**Crystals that contain selenium compared by band gap, density and volume per atom**

For 10 crystals that contain selenium, the band gap, density and volume per atom were calculated with Quantum ESPRESSO at the PBEsol level and are given in the table.

| crystal | structure | band gap (eV) | density (g/cm³) | volume per atom (Å³) |
|---|---|---|---|---|
| InAgSeS | R3m | 0.00 | 6.80 | 20.374 |
| Ti3SiSe8 | C2/m | 0.00 | 5.40 | 20.574 |
| LiNiSeS | P3m1 | 0.00 | 4.81 | 15.248 |
| Sc4SeN3 | Pm-3m | 0.00 | 4.69 | 13.326 |
| GaCuSe2 | P3m1 | 0.00 | 5.58 | 21.669 |
| Ge3TeSeS | I4mm | 0.22 | 5.59 | 22.612 |
| Zr2SeN2 | P6_3/mmc | 0.29 | 6.44 | 14.937 |
| HgPb3Te3Se | R3m | 0.54 | 6.61 | 40.309 |
| SrMgSe2 | P4/mmm | 0.91 | 4.37 | 25.641 |
| Ca2SeS | P-6m2 | 2.44 | 2.72 | 29.137 |

A larger band gap usually goes together with a larger volume per atom in this table. This does not hold for Zr2SeN2 and GaCuSe2: Zr2SeN2 has the larger band gap of the two, 0.29 eV compared with 0.00 eV, while its volume per atom of 14.937 Å³ is smaller than the 21.669 Å³ of GaCuSe2.